For 9 films that contain arsenic, I calculated electron affinity, band gap and ionisation energy with PBE+D3(BJ) in VASP, and the table collects them. All calculations start from structures already relaxed with r2SCAN.

| crystal | crystal structure | film | electron affinity (eV) | band gap (eV) | ionisation energy (eV) |
|---|---|---|---|---|---|
| GaInAs2(11-20) | R3m | 10.4 Å | 4.07 | 0.80 | 4.9 |
| Al4Sb3As(11-20) | R3m | 6.4 Å | 4.86 | 0.17 | 5.0 |
| GaAs(11-20) | wurtzite | 10.2 Å | 3.83 | 1.26 | 5.1 |
| AlGa2Sb2As(100) | Imm2 | 8.6 Å | 4.14 | 0.51 | 4.6 |
| Al5AsP4(100) | Imm2 | 7.8 Å | 4.24 | 1.43 | 5.7 |
| Ga2BAs3(11-20) | P3m1 | 7.7 Å | 4.21 | 0.77 | 5.0 |
| Al5SbAs3P(11-20) | R3m | 6.1 Å | 4.96 | 0.18 | 5.1 |
| AlGaIn4As6(010) | Cm | 18.9 Å | 4.28 | 0.52 | 4.8 |
| AlGaInAs3(11-20) | P3m1 | 8.2 Å | 3.92 | 1.17 | 5.1 |

Crystals with a larger electron affinity mostly have a smaller band gap, though not in every case. An exception shows up with Al5AsP4(100), whose electron affinity of 4.24 eV is larger than that of GaInAs2(11-20) (4.07 eV). Its band gap, 1.43 eV, is nonetheless larger than the 0.80 eV of GaInAs2(11-20). If you take the 6 crystals that contain gallium, their electron affinity averages 4.08 eV, while the rest come to 4.69 eV. The electron affinity of Al5AsP4(100) (4.24 eV) is close to that of Ga2BAs3(11-20) (4.21 eV). Their band gap, however, is 1.43 eV and 0.77 eV respectively. Al5SbAs3P(11-20) has the largest electron affinity here (4.96 eV), and GaAs(11-20) the smallest (3.83 eV).